This table gives calculated values of the distance to the site's neighbours and substitution energy for 17 nickel-doped crystals. The calculations were carried out with MACE-MPA-0 in MACE 0.3.16.

```
crystal	crystal structure	defect	mean distance to neighbours (Å)	substitution energy (eV)
C	diamond	Ni-doped, cell of 54 atoms	1.775	5.70
HfCo2Si2	I4/mmm	Ni-doped, cell of 25 atoms	2.262	-0.01
CoSi2	fluorite	Ni-doped, cell of 24 atoms	2.361	0.15
TiNbCo4	F-43m	Ni-doped, cell of 24 atoms	2.399	-0.09
HfCo2	cubic Laves	Ni-doped, cell of 24 atoms	2.460	-0.26
Al2Rh	antifluorite	Ni-doped, cell of 24 atoms	2.482	1.46
Al2CoRh	P4/mmm	Ni-doped, cell of 32 atoms	2.507	0.89
Co2Cu	P-3m1	Ni-doped, cell of 27 atoms	2.510	-0.07
Al2Cu	I4/mcm	Ni-doped, cell of 24 atoms	2.513	-1.10
GaFe3	P6_3/mmc	Ni-doped, cell of 24 atoms	2.583	-0.22
TiAl4Cu	I4/mmm	Ni-doped, cell of 24 atoms	2.631	-0.56
Zn	hcp	Ni-doped, cell of 36 atoms	2.682	-0.63
PdIr2	I4/mmm	Ni-doped, −0.8% biaxial strain in the (001) plane, cell of 27 atoms	2.703	-0.18
Ti2PdPt9	P4/mmm	Ni-doped, cell of 24 atoms	2.763	0.40
MnPt8	I4/mmm	Ni-doped, cell of 27 atoms	2.768	0.03
Ta	bcc	Ni-doped, cell of 32 atoms	2.820	-0.13
Au	fcc	Ni-doped, cell of 27 atoms	2.883	0.44
```

No clear connection between the substitution energy and the distance to the site's neighbours can be seen among these crystals. In this set, Ni-doped Au stands at the top in distance to the site's neighbours, with 2.883 Å, and Ni-doped C at the bottom, with 1.775 Å. These are neutral defects, and their energies assume that atoms are exchanged with the pure elements.